Hydrogen interstitials: density of states near the Fermi level and maximum shift of a host atom

For 13 hydrogen interstitials we list here the density of states near the Fermi level and maximum shift of a host atom, which were obtained from calculations with PBEsol, carried out in GPAW.

```
crystal	crystal structure	defect	DOS within 0.4 eV of the Fermi level (states/eV per atom)	max. shift of a host atom (Å)
Zr	hcp	H interstitial, cell of 37 atoms	1.09	0.0
LuH2	I4/mmm	H interstitial, −2% biaxial strain in the (001) plane, cell of 25 atoms	0.17	0.0
W2B	I4/mcm	H interstitial, cell of 25 atoms	0.52	0.0
Al5CuW2	P4/mmm	H interstitial, cell of 33 atoms	0.20	0.1
Al2Cu	P-3m1	H interstitial, +2% biaxial strain in the (0001) plane, cell of 28 atoms	0.27	0.2
MgCu4Sn	F-43m	H interstitial, cell of 25 atoms	0.16	0.2
W2Mo2Si5Ge3	Pm	H interstitial, cell of 25 atoms	0.18	0.2
CdPbTe2	R-3m	H interstitial, cell of 29 atoms	0.15	0.2
Al7Mo	Pm-3	H interstitial, cell of 33 atoms	0.27	0.2
Si2GeSnC2	P3m1	H interstitial, cell of 25 atoms	0.09	0.2
Ge3Sn	R3m	H interstitial, cell of 29 atoms	0.15	0.5
Ge5C	P3m1	H interstitial, cell of 25 atoms	0.16	0.8
Si4Ge3C	Amm2	H interstitial, cell of 33 atoms	0.14	1.5
```

The maximum shift of a host atom and the density of states near the Fermi level tend to run in opposite directions: where the maximum shift of a host atom is larger, the density of states near the Fermi level is mostly lower. The tendency does not hold everywhere. Compared with the H interstitial in Si2GeSnC2, the H interstitial in Ge5C has the larger maximum shift of a host atom (0.8 Å against 0.2 Å) but a density of states near the Fermi level that is higher, 0.16 states/eV per atom against 0.09 states/eV per atom. The comparison of the H interstitial in Al2Cu with the H interstitial in LuH2 also runs against the trend. With a maximum shift of a host atom of 0.2 Å, the H interstitial in Al2Cu exceeds the 0.0 Å of the H interstitial in LuH2 and thus has the larger maximum shift of a host atom, but its density of states near the Fermi level (0.27 states/eV per atom) is higher than the value of 0.17 states/eV per atom obtained for the H interstitial in LuH2. The highest density of states near the Fermi level in the table belongs to the H interstitial in Zr and the lowest to the H interstitial in Si2GeSnC2, the two values being 1.09 states/eV per atom and 0.09 states/eV per atom.